Listed below are 6 films with (101) faces together with their work function, maximum atomic spin moment and density of states near the Fermi level. The values come from LDA calculations performed in SIESTA 5.4.2. The geometries were taken from an earlier relaxation performed with PBE.

```
crystal        crystal structure    film  work function (eV)  max. spin moment of an atom (μB)  DOS within 0.2 eV of the Fermi level (states/eV per atom)
Ni2Pd(101)                I4/mmm  12.9 Å                 4.8                              0.83                                                        1.9
Co2Pt3Rh(101)             P4/mmm  10.6 Å                 5.0                              2.00                                                        1.6
Co2B(101)                 I4/mcm   6.5 Å                 4.7                              1.19                                                        1.3
FeNi(101)                 P4/mmm   6.2 Å                 5.0                              2.75                                                        1.0
SrFe2As2(101)             I4/mmm   7.5 Å                 4.0                              2.03                                                        0.9
BaCo2As2(101)             I4/mmm   7.6 Å                 3.6                              0.00                                                        0.6
```

There is a general tendency for the density of states near the Fermi level to increase along with the work function, with some departures from it. One departure concerns FeNi(101) and Ni2Pd(101). The work function is 5.0 eV for FeNi(101) and 4.8 eV for Ni2Pd(101), while the density of states near the Fermi level is 1.0 states/eV per atom and 1.9 states/eV per atom respectively, so the density of states near the Fermi level of FeNi(101) is lower despite the larger work function.